# Calculated minimum direct gap, electron affinity and ionisation energy of films that contain strontium

My calculations with LDA in VASP gave the minimum direct gap, electron affinity and ionisation energy of the 9 films that contain strontium shown in the table. The crystal structures used here had already been relaxed with HSE06.

<table>
<tr><th>crystal</th><th>crystal structure</th><th>film</th><th>minimum direct gap (eV)</th><th>electron affinity (eV)</th><th>ionisation energy (eV)</th></tr>
<tr><td>SrTa2O6(10-11)</td><td>P-31m</td><td>10.4 Å</td><td>4.363</td><td>3.1</td><td>7.430</td></tr>
<tr><td>SrW2O6(010)</td><td>C2/m</td><td>4.4 Å</td><td>2.689</td><td>4.3</td><td>6.639</td></tr>
<tr><td>SrO2(100)</td><td>Cmcm</td><td>12.9 Å</td><td>2.391</td><td>1.9</td><td>4.295</td></tr>
<tr><td>SrAlGaSe4(100)</td><td>P4/nbm</td><td>11.5 Å</td><td>2.088</td><td>4.2</td><td>6.186</td></tr>
<tr><td>Sr5TeSe4(001)</td><td>I4/m</td><td>12.6 Å</td><td>2.005</td><td>2.8</td><td>4.769</td></tr>
<tr><td>SrMg2As2(11-20)</td><td>P-3m1</td><td>13.2 Å</td><td>1.127</td><td>3.3</td><td>4.459</td></tr>
<tr><td>SrS3(100)</td><td>Aea2</td><td>10.1 Å</td><td>0.937</td><td>3.7</td><td>4.633</td></tr>
<tr><td>Sr2MgSb2(110)</td><td>Cmc2_1</td><td>9.2 Å</td><td>0.735</td><td>2.6</td><td>3.348</td></tr>
<tr><td>Sr2ZnCu2S2O2(100)</td><td>I4/mmm</td><td>7.9 Å</td><td>0.612</td><td>3.9</td><td>4.466</td></tr>
</table>

I found the highest ionisation energy for SrTa2O6(10-11), at 7.430 eV, while the lowest belongs to Sr2MgSb2(110), at 3.348 eV. Crystals with a larger minimum direct gap mostly have a higher ionisation energy as well, though this is a tendency and not a strict rule. I noticed at least one case that does not fit. With 2.391 eV, the minimum direct gap of SrO2(100) is larger than the 0.937 eV of SrS3(100), but the ionisation energy of SrO2(100) is lower, at 4.295 eV against 4.633 eV.